**Films that contain tellurium: band gap, ionisation energy and electron affinity**

Below, 7 films that contain tellurium are listed together with their band gap, ionisation energy and electron affinity. All values were computed in PySCF with PW91. The crystal structures used here had previously been relaxed with PBEsol.

```
crystal	crystal structure	film	band gap (eV)	ionisation energy (eV)	electron affinity (eV)
Sn3Te2Se(10-10)	P-3m1	15.1 Å	0.15	4.222	4.071
HgTe(110)	zinc blende	11.5 Å	0.44	4.771	4.328
GeSnTeSe(010)	R3m	4.2 Å	0.85	4.824	3.969
CdHgTeS(11-20)	R3m	8.7 Å	1.04	5.316	4.271
In2TeS(100)	Pmn2_1	8.4 Å	0.77	5.350	4.577
InTe(010)	C2/m	8.8 Å	0.51	4.579	4.065
Cd2TeSe(110)	–	9 Å, Te at the surface	1.36	5.174	3.815
```

No crystal in the table exceeds the ionisation energy of In2TeS(100) (5.350 eV), and none falls below that of Sn3Te2Se(10-10) (4.222 eV). Band gap and ionisation energy are positively correlated in this set: crystals whose band gap is larger mostly have a higher ionisation energy. Cd2TeSe(110) and In2TeS(100) run counter to this tendency. With 1.36 eV, Cd2TeSe(110) has a larger band gap than In2TeS(100) with 0.77 eV, but a lower ionisation energy: 5.174 eV compared with 5.350 eV.